### Single layers compared by band gap, electron affinity and ionisation energy

The table below gives the band gap, electron affinity and ionisation energy of 9 single layers, calculated with SCAN in GPAW 26.7.0. Before these calculations, the structures had been relaxed with PBE, which is not the method used for the values here.

| crystal | band gap (eV) | electron affinity (eV) | ionisation energy (eV) |
|---|---|---|---|
| GeTe | 0.896 | 3.497 | 4.39 |
| Ge4Te3S | 0.917 | 3.535 | 4.45 |
| GaS | 2.770 | 3.785 | 6.55 |
| GeSnI4 | 2.101 | 3.960 | 6.06 |
| SiPS3 | 1.689 | 3.981 | 5.67 |
| PbPS3 | 2.286 | 4.098 | 6.38 |
| MnBiSbTe4 | 0.620 | 4.182 | 4.80 |
| SnPbCl4 | 2.760 | 4.385 | 7.14 |
| NbMoS4 | 0.146 | 5.963 | 6.11 |

As a rule, the crystals with a larger band gap also have a higher ionisation energy, though the rule is not strict. A counterexample is Ge4Te3S, which has a larger band gap than NbMoS4 (0.917 eV against 0.146 eV) and still an ionisation energy that is lower (4.45 eV against 6.11 eV). The largest band gap in the table belongs to GaS, at 2.770 eV, and the smallest to NbMoS4, at 0.146 eV.